Crystals that contain hafnium and their calculated band gaps

For 15 crystals that contain hafnium, the band gaps given below were obtained from HSEsol calculations performed in the unnamed plane-wave code. Structural relaxation preceded the calculations and was carried out with r2SCAN. The mean atomic mass follows from the formula alone and was not calculated.

\begin{tabular}{lrr}
\hline
crystal & band gap (eV) & mean atomic mass (u) \\
\hline
ZrHfRuN3 (P3m1) & 0.0 & 69 \\
HfTaAlC (P-6m2) & 0.0 & 100 \\
Hf2AlN (P6\_3/mmc) & 0.0 & 99 \\
ZrHf3N4 (I4/mmm) & 0.0 & 85 \\
HfPd3 (Cu3Au type) & 0.0 & 124 \\
HfTiPd6 (P4/mmm) & 0.0 & 108 \\
Mg2ZrHfO6 (Fm-3m) & 2.1 & 41 \\
HfVO4 (Cmmm) & 2.4 & 49 \\
HfTi2VO8 (Pm) & 2.7 & 38 \\
HfAl2PbO6 (P4/mmm) & 3.2 & 54 \\
BaHfAl2O6 (P4/mmm) & 3.4 & 47 \\
SrHfAl2O6 (P4/mmm) & 3.5 & 42 \\
CaHfAl2O6 (P4/mmm) & 3.6 & 37 \\
MgHfAl2O6 (P4/mmm) & 3.7 & 35 \\
Zr3HfO8 (I4/mmm) & 4.9 & 48 \\
\hline
\end{tabular}

Along MgHfAl2O6 3.7 eV, CaHfAl2O6 3.6 eV, SrHfAl2O6 3.5 eV, BaHfAl2O6 3.4 eV, where one element descends its group in the periodic table, every step lowers the band gap. In most cases, the mean atomic mass is lower where the band gap is larger.

Zr3HfO8 and HfTi2VO8 run counter to this trend. The band gap is 4.9 eV for Zr3HfO8 and 2.7 eV for HfTi2VO8, whereas the mean atomic mass is 48 u and 38 u, so that the mean atomic mass of Zr3HfO8 is higher despite its larger band gap. A mean band gap of 3.3 eV is found for the 9 crystals that contain oxygen, against 0.0 eV for the rest.

Calculations of this kind do not establish whether all of these crystals can be made, and some of them exist only on paper.